Table of distance to the site's neighbours and change in volume per atom: point defects in crystals that contain carbon

The table below gives the distance to the site's neighbours and change in volume per atom of 13 point defects in crystals that contain carbon. All values were calculated with PET-MAD-S 1.6 in UPET.

```
crystal      crystal structure                                           defect  mean distance to neighbours (Å)  change in volume (%)
TaSi4C5                    R3m                                            20% B                           2.0153                  4.73
Nb6C5                     C2/m                                            20% O                           2.3211                 -1.33
TiTaAlC                  P-3m1                                           25% Nb                           2.1831                  0.41
Zr3Ta3Al2C4              P-3m1                                            25% N                           2.2613                 -0.92
VC                   rock salt                       Nb-doped, cell of 32 atoms                           2.1399                  2.26
Nb2AsC                P6_3/mmc                        N-doped, cell of 32 atoms                           2.2458                 -0.13
SiC                     P6_3mc                                          16.7% N                           1.8901                 -1.31
HfTiNbC3                  P3m1                                          16.7% N                           2.2875                 -0.55
Zr2Ta3C5                  C2/m                                         11.1% Pb                           2.3983                  2.49
ZrHfSeC                    R3m  25% P, −2.4% biaxial strain in the (0001) plane                           2.7182                 -1.38
NbW2Mo3C6                 P3m1                                          5.56% B                           2.2620                  0.48
Li2Se3C               P6_3/mcm                                            25% B                           1.9435                  1.75
Si7C                     P-43m                        F-doped, cell of 32 atoms                           2.7684                  5.31
```

The largest distance to the site's neighbours in the table belongs to F-doped Si7C, at 2.7684 Å. The smallest belongs to SiC with 16.7% N, at 1.8901 Å. We see no clear connection between the change in volume per atom and the distance to the site's neighbours of these crystals. Averaged over the 3 crystals that contain zirconium, the distance to the site's neighbours is 2.4593 Å. The remaining crystals give a mean of 2.2057 Å.